**Calculated surface energy and ionisation energy for films with (100) faces**

All values in the table come from LDA calculations in VASP, and they cover the surface energy and ionisation energy of 11 films with (100) faces.

```
crystal           crystal structure    film  surface energy (J/m²)  ionisation energy (eV)
SnO2(100)                  I4_1/amd   4.0 Å                  1.109                   7.638
BaBiClO2(100)                  Cmcm   8.7 Å                  1.060                   4.919
TiO2(100)                      C2/m  17.3 Å                  0.994                   7.817
GaIn2P3(100)                   Imm2   6.0 Å                  0.875                   5.413
Al2InAs3(100)                 I-4m2   6.1 Å                  0.854                   5.308
In5SbAs2P2(100)               I-4m2   6.4 Å                  0.683                   4.892
CuAsS(100)                     Pnma  11.2 Å                  0.615                   4.539
GaIn2As3(100)                 I-4m2   4.2 Å                  0.571                   5.225
Pb5SeS4(100)                 I4/mmm   8.3 Å                  0.432                   4.740
ZnHgF4(100)                    Cmmm   7.0 Å                  0.430                   8.535
Cs2TiIBrCl4(100)               I4mm  14.8 Å                  0.158                   6.254
```

For these crystals, the ionisation energy does not follow the surface energy in any obvious way. ZnHgF4(100) has the highest ionisation energy in the table, at 8.535 eV, and CuAsS(100) the lowest, at 4.539 eV. With 0.432 J/m² for Pb5SeS4(100) and 0.430 J/m² for ZnHgF4(100), the surface energy is close, but the ionisation energy comes out at 4.740 eV and 8.535 eV respectively. Averaged over the 4 crystals that contain arsenic, the ionisation energy comes to 4.991 eV. For the rest it is 6.474 eV.